**Mean nearest-neighbour distance, minimum optical phonon frequency and maximum zone-centre phonon frequency without LO shift for a set of crystals that contain lead**

Calculations with SevenNet-l3i5 in SevenNet 0.13.0 gave the mean nearest-neighbour distance, minimum optical phonon frequency and maximum zone-centre phonon frequency without LO shift of the 17 crystals that contain lead in this table.

| crystal | mean nearest-neighbour distance (Å) | min. optical phonon at Γ (cm⁻¹) | max. phonon at Γ, no LO shift (cm⁻¹) |
|---|---|---|---|
| ZrNb2Pb3O9 (P4/mmm) | 2.2321 | −93.12 | 567.12 |
| ZrSn2Pb3O9 (P4/mmm) | 2.2356 | −113.91 | 706.17 |
| Mg3Pb3Se2S4 (Cm) | 2.7374 | 31.07 | 246.25 |
| Zn2Pb2Se3S (Pm) | 2.5497 | 31.51 | 267.93 |
| Ti2SnPb3O9 (P4mm) | 2.0397 | 15.85 | 884.01 |
| Ba2ZrPbO6 (I4/m) | 2.2703 | 12.03 | 704.79 |
| ZrSnPb2O6 (Pm) | 2.1275 | −52.97 | 659.64 |
| TaPb2AsS6 (C2/m) | 2.5564 | −123.88 | 389.95 |
| GePbO2 (Cmc2_1) | 2.0164 | −118.87 | 521.52 |
| TiSnPb2O6 (R3m) | 2.1035 | −73.46 | 736.21 |
| Al2PbB2O7 (R32) | 1.5616 | 49.08 | 1226.40 |
| SrHf2PbO6 (P-6m2) | 2.2483 | −175.59 | 679.32 |
| ZnAl2PbO6 (P-6m2) | 2.0383 | −233.88 | 700.80 |
| VPb2O4 (I4/mmm) | 2.1593 | −113.18 | 508.83 |
| Lu2Pb2O7 (C2/m) | 2.1054 | −122.64 | 712.82 |
| LaAuPb (P6_3mc) | 3.0148 | 48.27 | 109.75 |
| Si5Pb3 (C222) | 2.6667 | −69.74 | 346.78 |

Crystals with a higher maximum zone-centre phonon frequency without LO shift mostly have a smaller mean nearest-neighbour distance. ZrSn2Pb3O9 breaks this tendency: its maximum zone-centre phonon frequency without LO shift is higher than that of GePbO2 (706.17 cm⁻¹ against 521.52 cm⁻¹), yet its mean nearest-neighbour distance is larger (2.2356 Å against 2.0164 Å). At 3.0148 Å, the mean nearest-neighbour distance of LaAuPb is the largest. At 1.5616 Å, that of Al2PbB2O7 is the smallest. A negative sign on a phonon frequency in the table marks it as imaginary. Such a frequency tells us the structure is unstable in this form.